For 9 films that contain phosphorus, we calculated the mean nearest-neighbour distance, ionisation energy, minimum direct gap and surface energy with LDA, using VASP 6.6.1, and the results are collected in the table below.

| crystal | crystal structure | film | mean nearest-neighbour distance (Å) | ionisation energy (eV) | minimum direct gap (eV) | surface energy (J/m²) |
|---|---|---|---|---|---|---|
| Ga3SbAsP(100) | Imm2 | 8.1 Å | 2.4065 | 4.8 | 0.6 | 0.75 |
| RuP4(001) | P-1 | 18.5 Å | 2.2055 | 5.3 | 0.4 | 1.84 |
| GaInAsP(11-20) | R3m | 8.1 Å | 2.4084 | 5.3 | 1.3 | 0.65 |
| Ga2SbP(11-20) | R3m | 4.0 Å | 2.3560 | 5.4 | 1.6 | 0.56 |
| GaP(10-10) | wurtzite | 6.6 Å | 2.2782 | 5.4 | 1.5 | 0.84 |
| B3SbAsP(11-20) | P3m1 | 3.4 Å | 1.9438 | 5.6 | 1.3 | 1.17 |
| BP(110) | zinc blende | 9.5 Å | 1.9136 | 5.7 | 1.4 | 2.36 |
| AlGa2P3(11-20) | P3m1 | 3.8 Å | 2.2691 | 5.9 | 2.0 | 0.84 |
| GaPO4(110) | C222_1 | 9.7 Å | 1.5860 | 8.4 | 4.0 | 0.96 |

In general, the ionisation energy is higher where the minimum direct gap is larger, although the trend is not strict. The trend does not hold for Ga2SbP(11-20) and BP(110). Although the minimum direct gap of Ga2SbP(11-20), 1.6 eV, is larger than that of BP(110), 1.4 eV, its ionisation energy is lower, at 5.4 eV against 5.7 eV. Of all the entries, GaPO4(110) reaches the highest ionisation energy, 8.4 eV, whereas Ga3SbAsP(100) shows the lowest, 4.8 eV.